### Table of elastic constant C33, elastic constant C11, longitudinal speed of sound and maximum zone-centre phonon frequency without LO shift: crystals of space group R-3m

This table holds elastic constant C33, elastic constant C11, longitudinal speed of sound and maximum zone-centre phonon frequency without LO shift of 12 crystals of space group R-3m. Each value is a PBEsol result from the unnamed code.

<table>
<tr><th>crystal</th><th>C33 (GPa)</th><th>C11 (GPa)</th><th>longitudinal speed of sound (km/s)</th><th>max. phonon at Γ, no LO shift (cm⁻¹)</th></tr>
<tr><td>Cs4TiGeCl12</td><td>21.09</td><td>20.30</td><td>2.4</td><td>356</td></tr>
<tr><td>Ca2AuBrO2</td><td>112.52</td><td>99.16</td><td>4.1</td><td>600</td></tr>
<tr><td>LiAsSe2</td><td>69.83</td><td>110.26</td><td>4.3</td><td>278</td></tr>
<tr><td>TiTaGe2</td><td>171.45</td><td>210.80</td><td>4.8</td><td>286</td></tr>
<tr><td>CuScO2</td><td>393.23</td><td>218.34</td><td>6.7</td><td>693</td></tr>
<tr><td>Ti2AsC</td><td>211.59</td><td>219.09</td><td>6.3</td><td>597</td></tr>
<tr><td>HfNiSi4</td><td>293.56</td><td>220.00</td><td>6.1</td><td>416</td></tr>
<tr><td>Hf2Al3Pd</td><td>271.37</td><td>254.00</td><td>5.3</td><td>475</td></tr>
<tr><td>AlGaAu2O4</td><td>480.80</td><td>283.04</td><td>5.2</td><td>715</td></tr>
<tr><td>Nb2V3Mo</td><td>312.30</td><td>289.47</td><td>6.1</td><td>394</td></tr>
<tr><td>Nb2Fe3Mo</td><td>421.81</td><td>411.22</td><td>6.5</td><td>317</td></tr>
<tr><td>Sc4GaN5</td><td>434.96</td><td>424.90</td><td>8.9</td><td>661</td></tr>
</table>

424.90 GPa for Sc4GaN5 is the highest elastic constant C11 listed. The lowest is 20.30 GPa, for Cs4TiGeCl12. Sorting by elastic constant C33 brings out a trend. A higher elastic constant C33 generally means a higher elastic constant C11. Against the trend, CuScO2 has a higher elastic constant C33 than Hf2Al3Pd, 393.23 GPa against 271.37 GPa, and an elastic constant C11 that is lower, 218.34 GPa against 254.00 GPa. Likewise, AlGaAu2O4 does not follow the rule when set against Nb2Fe3Mo. Its elastic constant C33 is higher (480.80 GPa against 421.81 GPa), but its elastic constant C11 is lower (283.04 GPa against 411.22 GPa). Split the table into the 3 crystals that contain titanium and the rest. The mean elastic constant C11 is 150.06 GPa in the first group and 256.71 GPa in the second.